## Calculated mean nearest-neighbour distance, Poisson's ratio and formation energy for crystals that contain scandium

The table below lists the mean nearest-neighbour distance, Poisson's ratio and formation energy of 15 crystals that contain scandium, all calculated with MACE-MPA-0 in MACE.

\begin{tabular}{lrrr}
\hline
crystal & mean nearest-neighbour distance (Å) & Poisson's ratio & formation energy (eV/atom) \\
\hline
Sc2HfO5 (Cmc2\_1) & 2.048 & 0.310 & -3.72 \\
LuScAlInO6 (R3) & 2.013 & 0.297 & -3.04 \\
ScInS2 (R3m) & 2.741 & 0.264 & -1.30 \\
LaScAl2O6 (P4/mmm) & 1.999 & 0.277 & -3.23 \\
Sc2AlN3 (P-3m1) & 2.173 & 0.227 & -1.68 \\
ScInO3 (R32) & 2.120 & 0.313 & -2.68 \\
Sc3InO6 (R3) & 2.088 & 0.298 & -3.18 \\
YSc4GaN6 (P2/m) & 2.243 & 0.234 & -1.54 \\
Y3Sc2GaN6 (C2/m) & 2.275 & 0.268 & -1.41 \\
YScIn2O6 (R3) & 2.139 & 0.321 & -2.68 \\
Sc4ZnCdO8 (F-43m) & 2.097 & 0.322 & -3.01 \\
Y2ScNbO7 (Cm) & 1.992 & 0.347 & -3.42 \\
ScAlCu2O4 (C2/m) & 1.895 & 0.325 & -2.30 \\
MgSc2HfO6 (R3) & 2.061 & 0.282 & -3.50 \\
ScSb (rock salt) & 2.946 & 0.246 & -0.94 \\
\hline
\end{tabular}

If you compare two crystals from the table, the one with the larger mean nearest-neighbour distance usually has the lower Poisson's ratio. An example that breaks the trend is YScIn2O6, which has a larger mean nearest-neighbour distance than LaScAl2O6 (2.139 Å and 1.999 Å) but a Poisson's ratio that is higher (0.321 and 0.277).

A further exception is Sc4ZnCdO8 compared with LuScAlInO6: Sc4ZnCdO8 has the larger mean nearest-neighbour distance (2.097 Å against 2.013 Å), yet its Poisson's ratio is higher (0.322 against 0.297). Sorted from the highest Poisson's ratio to the lowest Poisson's ratio, the list starts with Y2ScNbO7 at 0.347 and ends with Sc2AlN3 at 0.227.